Calculations with MACE-MPA-0+D3(BJ) in MACE yielded the density and volume per atom of 8 crystals of space group P2/m, which are listed below. The mean atomic mass was obtained from the formula and not from the calculations.

| crystal | density (g/cm³) | mean atomic mass (u) | volume per atom (Å³) |
|---|---|---|---|
| W2Se3S | 8.931 | 106.11 | 19.73 |
| Cu7AuO4 | 7.399 | 58.82 | 13.20 |
| HfPtS4 | 6.969 | 83.64 | 19.93 |
| ZrHfSe4 | 6.688 | 97.60 | 24.23 |
| Y3Sc2InN6 | 5.837 | 46.29 | 13.17 |
| ZrPtS4 | 5.655 | 69.09 | 20.29 |
| TiPtS4 | 5.458 | 61.86 | 18.82 |
| Y4AsClO4 | 5.141 | 53.00 | 17.12 |

The volume per atom ranges from 13.17 Å³ for Y3Sc2InN6 to 24.23 Å³ for ZrHfSe4. In general, a higher mean atomic mass is accompanied by a larger volume per atom. One departure from the trend involves W2Se3S and ZrPtS4: W2Se3S has the higher mean atomic mass of the two (106.11 u versus 69.09 u) but the smaller volume per atom (19.73 Å³ versus 20.29 Å³).